## Results for crystals of space group R3m that contain phosphorus: effective electron mass and lattice parameter a

The calculations used PBEsol+D3(BJ) as implemented in SIESTA 5.4.2. They were carried out for 7 crystals of space group R3m that contain phosphorus. The table gives the resulting effective electron mass and lattice parameter a.

```
crystal	electron mass (mₑ)	a (Å)
AlBSbP	0.31	3.7553
InBSbP	0.30	3.8847
GaIn3P4	0.09	4.0633
Al5As2P3	0.31	3.9121
Ca3AsPO8	0.49	5.2952
Ga5As2P3	0.19	3.8978
GaBSbP	0.28	3.7497
```

The lattice parameter a and the effective electron mass show no clear relation in this table.